## Data on crystals that contain arsenic: density, volume per atom and formation energy

This table collects calculated density, volume per atom and formation energy for 14 crystals that contain arsenic, obtained with r2SCAN as implemented in VASP 6.6.1. From the formula alone follows the mean atomic mass, so this column is not a calculated result.

| crystal | density (g/cm³) | mean atomic mass (u) | volume per atom (Å³) | formation energy (eV/atom) |
|---|---|---|---|---|
| Al2AsP (Ima2) | 3.07 | 40 | 21.634 | -0.683 |
| Al4B4SbAsP6 (Imm2) | 3.26 | 33 | 17.003 | -0.187 |
| Cs3RbAs4O8 (Pm) | 4.31 | 57 | 21.977 | -1.657 |
| Al3GaSb2As2 (P3m1) | 4.34 | 68 | 26.040 | -0.363 |
| Al2InSb2As (Imm2) | 4.66 | 81 | 28.955 | -0.336 |
| Zn4SiGe3As8 (C2) | 5.12 | 69 | 22.424 | -0.198 |
| Ga4Sb2AsP (Cm) | 5.20 | 79 | 25.095 | -0.295 |
| Ga4SbAs3 (Cmc2_1) | 5.37 | 78 | 24.192 | -0.362 |
| SnAsO4 (I-4m2) | 5.55 | 43 | 12.841 | -1.341 |
| In3AsP2 (P-3m1) | 6.20 | 80 | 21.495 | -0.109 |
| NbAs (I4_1md) | 7.93 | 84 | 17.569 | -0.799 |
| HfNb2MoAs4 (Pmm2) | 8.92 | 95 | 17.676 | -0.730 |
| Au4As5P (Cm) | 8.96 | 119 | 22.110 | -0.047 |
| TaNbAsP (Cm) | 9.47 | 95 | 16.644 | -0.876 |

Crystals with a higher density mostly have a higher mean atomic mass as well. One case against the tendency: SnAsO4, with a higher density than Al2InSb2As (5.55 g/cm³ against 4.66 g/cm³), has a mean atomic mass of 43 u, which is lower than the 81 u of Al2InSb2As.

Why is Al2InSb2As less dense than SnAsO4 despite heavier atoms? Each atom of Al2InSb2As takes up 28.955 Å³, against 12.841 Å³ in SnAsO4, and that accounts for the difference. For density, the extremes are TaNbAsP with 9.47 g/cm³ and Al2AsP with 3.07 g/cm³.